Computed maximum atomic spin moment and volume per atom across crystals of space group R3 that contain arsenic

Using VASP 6.6.1 with PBE+U, the maximum atomic spin moment and volume per atom were calculated for 10 crystals of space group R3 that contain arsenic, and the table below gives the values. Unlike the other columns, the mean atomic mass is not calculated but follows directly from the formula.

| crystal | mean atomic mass (u) | max. spin moment of an atom (μB) | volume per atom (Å³) |
|---|---|---|---|
| Sr11Gd3In3As12 | 92.4 | 6.92 | 28.9 |
| Sr11Eu3Sn3As12 | 92.2 | 6.74 | 30.1 |
| CsMnAs3O9 | 39.8 | 4.62 | 20.0 |
| GaFe2AsO6 | 35.2 | 4.25 | 11.0 |
| Co3AsO4F3 | 33.9 | 2.73 | 16.5 |
| Ni3AsO4F3 | 33.8 | 1.82 | 15.0 |
| MnFe2AsO6 | 33.8 | 4.60 | 10.8 |
| KFeAs3O9 | 33.1 | 3.76 | 18.1 |
| Fe3AsO4F3 | 33.0 | 3.75 | 17.5 |
| Mn3AsO4F3 | 32.8 | 4.62 | 19.4 |

- In most cases, a crystal with a larger maximum atomic spin moment also has a larger volume per atom.
- Against this trend, MnFe2AsO6 has a larger maximum atomic spin moment than Co3AsO4F3 (4.60 μB and 2.73 μB), but a volume per atom that is smaller, 10.8 Å³ as opposed to 16.5 Å³.
- In the comparison of GaFe2AsO6 with Fe3AsO4F3, the tendency is broken once more. Here GaFe2AsO6 has the larger maximum atomic spin moment of the two, at 4.25 μB against 3.75 μB, whereas its volume per atom of 11.0 Å³ is smaller than the 17.5 Å³ of Fe3AsO4F3.